We calculated the density of states near the Fermi level and mean nearest-neighbour distance for 13 crystals of three elements with PBE in CP2K 2026.2. The results are given in the table.

```
crystal  structure  DOS within 0.2 eV of the Fermi level (states/eV per atom)  mean nearest-neighbour distance (Å)
PtRuS4        Cmmm                                                        0.9                               2.3488
HgSnSe2       R-3m                                                        0.4                               2.9673
AlCuRh        Pmmm                                                        0.4                               2.5073
Ta3NbN4       Pmm2                                                        0.0                               2.2207
NbW4C5       P-6m2                                                        0.3                               2.1963
Si4GeC3         Cm                                                        0.1                               1.9668
HfTiC          R3m                                                        0.6                               2.1753
LiAuSe      P4/mmm                                                        0.3                               2.5385
GaPt2Sb     Pmn2_1                                                        0.3                               2.6195
CoW2B2        Immm                                                        0.5                               2.0958
HfTiN2       P-6m2                                                        0.3                               2.1879
ZrHfN2        Pmmn                                                        0.3                               2.2675
Au2SnBi      P-6m2                                                        0.5                               2.8828
```

Of all entries, HgSnSe2 had the largest mean nearest-neighbour distance (2.9673 Å) and Si4GeC3 the smallest mean nearest-neighbour distance (1.9668 Å). Sorting the crystals by mean nearest-neighbour distance left their density of states near the Fermi level values in no recognisable order.